Here are the substitution energy, distance to the site's neighbours and change in volume per atom I calculated for 8 point defects in crystals that contain phosphorus, using PBEsol as implemented in GPAW.

```
crystal     crystal structure                                                                defect  substitution energy (eV)  mean distance to neighbours (Å)  change in volume (%)
CaCd2P2                 P-3m1                                             C-doped, cell of 30 atoms                     3.828                             2.56                -2.358
Al2AsP                    R3m  Pb-doped, +0.5% biaxial strain in the (0001) plane, cell of 28 atoms                     2.287                             2.71                 1.582
Al3SbAsP                 P3m1                                            Sn-doped, cell of 24 atoms                     1.964                             2.59                 2.782
K4ZnAsP                   R3m                                            Li-doped, cell of 28 atoms                     1.020                             2.36                 0.755
Al5B2As5P2                R3m                                            In-doped, cell of 42 atoms                     0.853                             2.54                 1.007
CaAgP                   P-62m                                            Cd-doped, cell of 27 atoms                     0.841                             3.03                 1.138
K4HgP2                   R-3m                                            Na-doped, cell of 28 atoms                     0.252                             3.55                -1.513
Au2PbP2                  Cmcm                                            Bi-doped, cell of 30 atoms                    -0.014                             3.18                 0.139
```

Of all the crystals in the table, Sn-doped Al3SbAsP has the largest change in volume per atom, at 2.782 %, while C-doped CaCd2P2 has the smallest, at -2.358 %. Between the change in volume per atom and the substitution energy I can see no clear relation in this table. The mean change in volume per atom is 1.532 % for the 4 crystals that contain arsenic and -0.649 % for all the others. The defects considered are neutral, and the energies are for exchanging atoms with the pure elements.